In this experiment 13 crystals of four elements were calculated with PET-OMat-S in UPET, and their elastic constant C12, mean nearest-neighbour distance and transverse speed of sound are set out below.

```
crystal               C12 (GPa)  mean nearest-neighbour distance (Å)  transverse speed of sound (km/s)
TiTaNb5N7 (I4mm)            309                                2.176                              3.61
Hf2Nb2CrN5 (I4/mmm)         204                                2.151                              3.18
TiSi4GeN8 (I-4)             184                                1.773                              5.41
HfTiCrN3 (I4mm)             163                                2.060                              3.85
Al5Ni2PtRu2 (P4/mmm)        146                                2.543                              3.16
Zr2Ta2VN5 (P-6m2)           136                                2.210                              4.18
Hf2TiVN4 (I4/mmm)           108                                2.185                              3.62
Ba2LaVO6 (I4/m)              94                                2.155                              2.48
V3Ga2WC2 (P3m1)              88                                2.206                              3.72
MgMn6Al3As3 (P-6m2)          86                                2.559                              3.48
GaCo4AuS8 (F-43m)            77                                2.275                              3.10
KSbSO2 (P4mm)                66                                2.243                              2.84
MgBeCd2S4 (P3m1)             48                                2.371                              2.08
```

The elastic constant C12 and the mean nearest-neighbour distance broadly run against each other: crystals whose elastic constant C12 is higher mostly have a smaller mean nearest-neighbour distance. The tendency fails for Al5Ni2PtRu2 relative to V3Ga2WC2: the elastic constant C12 is higher for Al5Ni2PtRu2 (146 GPa, as against 88 GPa), whereas the mean nearest-neighbour distance is larger (2.543 Å, as against 2.206 Å). Averaged over the 6 crystals that contain nitrogen, the elastic constant C12 is 184 GPa, against 86 GPa for the others. The elastic constant C12 ranges from 48 GPa for MgBeCd2S4 to 309 GPa for TiTaNb5N7.